## Maximum shift of a host atom and defect formation energy for a set of strontium vacancies

We report the maximum shift of a host atom and defect formation energy of 15 strontium vacancies. The values were obtained from MACE-MPA-0 calculations in MACE.

| crystal | crystal structure | defect | max. shift of a host atom (Å) | defect formation energy (eV) |
|---|---|---|---|---|
| SrAl4 | I4/mmm | Sr vacancy, cell of 24 atoms | 0.060 | 2.83 |
| SrGa2H2 | P-3m1 | Sr vacancy, cell of 39 atoms | 0.078 | 2.76 |
| Ba3Sr5Ti8O24 | P4/mmm | Sr vacancy (site 4 of 4), cell of 39 atoms | 0.087 | 7.79 |
| SrAu2 | P6/mmm | Sr vacancy, cell of 35 atoms | 0.094 | 3.18 |
| SrLi4 | P6_3/mmc | Sr vacancy, cell of 29 atoms | 0.097 | 1.35 |
| SrGeO3 | cubic perovskite | Sr vacancy, cell of 39 atoms | 0.099 | 8.20 |
| SrCaTi2O6 | I-42m | Sr vacancy, cell of 39 atoms | 0.105 | 7.53 |
| SrZn2Sb2 | P-3m1 | Sr vacancy, cell of 29 atoms | 0.110 | 2.90 |
| Sr | bcc | Sr vacancy, cell of 31 atoms | 0.131 | 0.79 |
| SrAg2 | Imma | Sr vacancy, cell of 23 atoms | 0.143 | 1.36 |
| Sr2CuO3 | Immm | Sr vacancy, cell of 29 atoms | 0.212 | 5.57 |
| SrRuO3 | Cmcm | Sr vacancy, cell of 29 atoms | 0.241 | 4.87 |
| Sr2ZrTiO6 | I4/m | Sr vacancy, cell of 29 atoms | 0.264 | 7.96 |
| Sr2TiNbO6 | I4/m | Sr vacancy, cell of 29 atoms | 0.269 | 2.78 |
| SrSiN2 | P2_1/c | Sr vacancy, cell of 31 atoms | 0.458 | 4.28 |

The defect formation energy is highest for the Sr vacancy in SrGeO3 and lowest for the Sr vacancy in Sr. We find no clear link between the defect formation energy and the maximum shift of a host atom in this set. A mean defect formation energy of 6.39 eV is found for the 7 crystals that contain oxygen, while the other crystals average 2.43 eV. Only neutral defects are treated. The energies assume that atoms are exchanged with the pure elements.